## Point defects in crystals that contain carbon: density of states near the Fermi level and change in volume per atom

The table below lists the density of states near the Fermi level and change in volume per atom of 16 point defects in crystals that contain carbon, calculated with r2SCAN+D3(BJ)-ATM in the unnamed plane-wave code.

\begin{tabular}{lrrrr}
\hline
crystal & crystal structure & defect & DOS within 0.4 eV of the Fermi level (states/eV per atom) & change in volume (\%) \\
\hline
Ti2GaC & P6\_3/mmc & B-doped, cell of 32 atoms & 0.378 & 0.9 \\
Si3C & Imm2 & 3.33\% B & 0.092 & -2.4 \\
HfNbCN & R3m & 14.3\% Zr & 0.307 & 0.3 \\
Zr5Ga2C3 & R-3m & Ge-doped, cell of 30 atoms & 0.275 & -0.5 \\
Hf4CN2 & I-4m2 & Sn-doped, cell of 35 atoms & 0.397 & 1.0 \\
Zr3CN & R3c & O-doped, cell of 30 atoms & 0.541 & -0.6 \\
WSiC2 & P3m1 & Al-doped, cell of 48 atoms & 0.321 & 0.6 \\
TaSiC2 & P3m1 & As-doped, cell of 48 atoms & 0.142 & 2.6 \\
ZrTa3C4 & Pm-3m & Si-doped, cell of 32 atoms & 0.306 & 3.1 \\
Ti5C2N3 & C2/m & O-doped, cell of 30 atoms & 0.334 & -0.2 \\
HfTa3C4 & Pm-3m & P-doped, cell of 32 atoms & 0.298 & 2.8 \\
TaVC2 & P4/mmm & Zr-doped, cell of 32 atoms & 0.470 & 1.1 \\
NbSiC2 & P3m1 & Mo-doped, cell of 32 atoms & 0.289 & -0.9 \\
Si3Ge2C & Cm & Al-doped, cell of 36 atoms & 0.063 & 0.2 \\
Ga2Mo2C & P6\_3/mmc & Sn-doped, cell of 40 atoms & 0.387 & 1.2 \\
Si5Ge2SnC4 & P3m1 & 5\% Ga & 0.088 & 0.6 \\
\hline
\end{tabular}

The change in volume per atom and the density of states near the Fermi level show no clear relation in this table. The density of states near the Fermi level is highest for O-doped Zr3CN and lowest for Al-doped Si3Ge2C, at 0.541 states/eV per atom and 0.063 states/eV per atom respectively. The mean density of states near the Fermi level is 0.166 states/eV per atom over the 6 crystals that contain silicon and 0.369 states/eV per atom over the rest.